In the table that follows, 8 crystals of space group P-3m1 that contain sulfur are listed together with their mean nearest-neighbour distance and density, as calculated with rev-vdW-DF2 in VASP. No calculation enters the mean atomic mass, which is fixed by the formula of each crystal.

| crystal | mean nearest-neighbour distance (Å) | density (g/cm³) | mean atomic mass (u) |
|---|---|---|---|
| Ga2SeS | 2.42 | 4.45 | 62.62 |
| ReWS4 | 2.41 | 7.76 | 83.05 |
| Ga2SeS2 | 2.33 | 4.11 | 56.51 |
| ZnHgS2 | 2.44 | 5.95 | 82.52 |
| MoTeS | 2.53 | 6.61 | 85.20 |
| NbWS4 | 2.44 | 6.02 | 67.50 |
| In2SeS2 | 2.51 | 4.51 | 74.55 |
| Al2SeS2 | 2.28 | 2.93 | 39.41 |

The highest density in the table is found for ReWS4 (7.76 g/cm³), and the lowest density for Al2SeS2 (2.93 g/cm³). Crystals with a higher density tend to have a higher mean atomic mass as well.

Comparison of ReWS4 with MoTeS shows a departure from this pattern. The density of ReWS4 is higher (7.76 g/cm³ compared with 6.61 g/cm³), whereas its mean atomic mass is lower (83.05 u compared with 85.20 u). Since density is the mean atomic mass divided by the volume per atom, the heavier atoms of MoTeS are outweighed by the space they occupy. The volume per atom is 21.413 Å³ for MoTeS and 17.762 Å³ for ReWS4, and this difference accounts for the lower density of MoTeS. In the series Al2SeS2 2.93 g/cm³, Ga2SeS2 4.11 g/cm³, In2SeS2 4.51 g/cm³, in which a single element is replaced by the next one down its group, the density rises at each step. A mean density of 4.00 g/cm³ is obtained for the 4 crystals that contain selenium, as compared with 6.58 g/cm³ for the others.